Crystals that contain copper compared by density and mean nearest-neighbour distance

I run MS2 calculations in GPAW 26.7.0 for 9 crystals that contain copper, and the table shows the resulting density and mean nearest-neighbour distance. The mean atomic mass is taken from the formula, not from the calculations.

\begin{tabular}{lrrrr}
\hline
crystal & structure & mean atomic mass (u) & density (g/cm³) & mean nearest-neighbour distance (Å) \\
\hline
CuPt & R-3m & 129 & 16.1 & 2.64 \\
In2Cu & antifluorite & 98 & 8.0 & 2.70 \\
Ti2TaCu3 & P3m1 & 78 & 8.9 & 2.65 \\
Cu3Pd & Cu3Au type & 74 & 10.1 & 2.58 \\
VCu3Se4 & P-43m & 70 & 5.4 & 2.37 \\
AlCu3 & Fm-3m & 54 & 7.5 & 2.50 \\
MnCu2SnS4 & I-42m & 54 & 4.4 & 2.34 \\
Cu2S & antifluorite & 53 & 6.3 & 2.39 \\
GaCuS2 & P6\_3/mmc & 49 & 4.2 & 2.22 \\
\hline
\end{tabular}

GaCuS2 has the lowest density, 4.2 g/cm³, and CuPt the highest, 16.1 g/cm³. As a rule, though not a strict one, a crystal with a higher density also has a larger mean nearest-neighbour distance. CuPt and In2Cu go against this: CuPt has the higher density (16.1 g/cm³ against 8.0 g/cm³), yet its mean nearest-neighbour distance is smaller, 2.64 Å against 2.70 Å.